# Density and volume per atom across crystals that contain oxygen

The table lists the density and volume per atom of 9 crystals that contain oxygen, calculated with CHGNet 0.3.0 in the chgnet package. The mean atomic mass is not a result of the calculations but follows from the formula.

\begin{tabular}{lrrrr}
\hline
crystal & structure & mean atomic mass (u) & density (g/cm³) & volume per atom (Å³) \\
\hline
Ba2SrHf3O9 & P4/mmm & 69.4 & 7.865 & 14.7 \\
MnFeBi2O6 & R-3 & 62.5 & 8.234 & 12.6 \\
BaSrMgO3 & Imm2 & 49.5 & 4.872 & 16.9 \\
VSn11O24 & Pmm2 & 48.4 & 6.598 & 12.2 \\
WMoO6 & P4mm & 47.0 & 5.378 & 14.5 \\
La2MgTiO6 & P2\_1/c & 44.6 & 5.919 & 12.5 \\
SrTiRu2O6 & P4/mmm & 43.4 & 6.126 & 11.8 \\
SrVO3 & cubic perovskite & 37.3 & 5.199 & 11.9 \\
Ca5ZnO6 & P-6m2 & 30.1 & 3.125 & 16.0 \\
\hline
\end{tabular}

Of all entries, MnFeBi2O6 reaches the highest density (8.234 g/cm³), while Ca5ZnO6 stays at the lowest (3.125 g/cm³). The table shows a tendency for the density to increase with the mean atomic mass. Compare BaSrMgO3 with SrTiRu2O6: BaSrMgO3 has the higher mean atomic mass (49.5 u versus 43.4 u) but the lower density (4.872 g/cm³ versus 6.126 g/cm³). The volume per atom explains the result. For BaSrMgO3 it is 16.9 Å³, for SrTiRu2O6 only 11.8 Å³. This difference more than makes up for the heavier atoms of BaSrMgO3, so BaSrMgO3 has the lower density.